# Table of longitudinal speed of sound and density for crystals of space group I4/mmm

Using GPAW with r2SCAN, the longitudinal speed of sound and density were calculated for 9 crystals of space group I4/mmm. The table shows the results. The mean atomic mass is not a result of the calculations. It follows directly from the formula.

| crystal | longitudinal speed of sound (km/s) | mean atomic mass (u) | density (g/cm³) |
|---|---|---|---|
| Si | 8.44 | 28.1 | 2.185 |
| WSi2 | 7.15 | 80.0 | 9.855 |
| Au | 3.14 | 197.0 | 18.180 |
| BaLi2Se2 | 4.03 | 61.8 | 4.397 |
| BaCu2Se2 | 3.73 | 84.5 | 6.481 |
| Al2Cu | 5.73 | 39.2 | 4.559 |
| NbGe2 | 6.28 | 79.4 | 8.139 |
| NbP2 | 7.23 | 51.6 | 5.956 |
| NbAs2 | 5.79 | 80.9 | 8.033 |

Si has the highest longitudinal speed of sound in the table, 8.44 km/s, and Au the lowest, 3.14 km/s. In most cases, a crystal with a higher longitudinal speed of sound has a lower mean atomic mass. WSi2 goes against this tendency. Its longitudinal speed of sound is higher than that of Al2Cu (7.15 km/s against 5.73 km/s), yet its mean atomic mass, 80.0 u, is higher than the 39.2 u of Al2Cu.